Density, elastic constant C33 and minimum optical phonon frequency in crystals that contain antimony

This table holds density, elastic constant C33 and minimum optical phonon frequency of 11 crystals that contain antimony. Each value is a SevenNet-0 result from SevenNet.

```
crystal,structure,density (g/cm³),C33 (GPa),min. optical phonon at Γ (cm⁻¹)
LiSbF4,R-3m,4.28,40,-173
CaYSbS,P4/mmm,4.26,113,-72
Sn3Sb,I-42d,6.83,71,24
Cd2SbBr,P3m1,4.89,38,31
ThSbSe,P4/nmm,8.89,107,40
ThSbS,P4/nmm,8.32,135,40
Al5SbP2N2,R3m,3.31,155,47
GaFeSb2O6,R3,5.91,83,54
Ni2BiSb,P-6m2,10.02,151,82
Nb2MnCoSb2,R3m,8.40,169,87
In3SbO6,R3,6.81,123,108
```

Nb2MnCoSb2 has the highest elastic constant C33 in the table, 169 GPa. Cd2SbBr has the lowest, 38 GPa. As a rule, where the minimum optical phonon frequency is higher, the elastic constant C33 is higher too.

The tendency does not always hold. For In3SbO6, the minimum optical phonon frequency is higher than for Al5SbP2N2 (108 cm⁻¹ against 47 cm⁻¹), and still its elastic constant C33 is lower (123 GPa against 155 GPa). Also against the tendency: GaFeSb2O6 has a higher minimum optical phonon frequency than ThSbS (54 cm⁻¹ and 40 cm⁻¹), while its elastic constant C33 is lower (83 GPa and 135 GPa).

The table lists imaginary phonon frequencies as negative numbers. Any such value shows that the structure is not stable in this form.